Results for crystals of space group I4/mmm: mean nearest-neighbour distance, density and formation energy

Calculations with LAK in VASP were carried out for 10 crystals of space group I4/mmm, and the resulting mean nearest-neighbour distance, density and formation energy are collected below. Mean atomic masses are given for reference and were obtained from the formulae, not from the calculations.

| crystal | mean atomic mass (u) | mean nearest-neighbour distance (Å) | density (g/cm³) | formation energy (eV/atom) |
|---|---|---|---|---|
| Hf2Ag | 154.95 | 3.07 | 11.969 | -0.0155 |
| AlAu2 | 140.31 | 2.76 | 13.547 | -0.1728 |
| Pt2Si | 139.41 | 2.49 | 14.595 | -0.7584 |
| MgAu2 | 139.41 | 2.85 | 12.424 | -0.4175 |
| Bi2TeO2 | 115.51 | 2.60 | 8.935 | -0.9507 |
| HfAlPd2 | 104.58 | 2.80 | 10.262 | -0.7255 |
| ZrPb2O4 | 81.37 | 2.19 | 8.299 | -2.3067 |
| YRu2Si2 | 69.44 | 2.54 | 6.837 | -0.9478 |
| HfTi2N3 | 52.71 | 2.13 | 8.282 | -1.8151 |
| K2CaH4 | 17.47 | 2.36 | 1.488 | -0.4525 |

The largest mean nearest-neighbour distance in the table is found for Hf2Ag (3.07 Å), the smallest for HfTi2N3 (2.13 Å). A larger mean nearest-neighbour distance mostly goes with a higher formation energy. An exception is seen for Bi2TeO2 and K2CaH4: Bi2TeO2 has the larger mean nearest-neighbour distance of the two (2.60 Å against 2.36 Å), yet its formation energy is lower (-0.9507 eV/atom against -0.4525 eV/atom).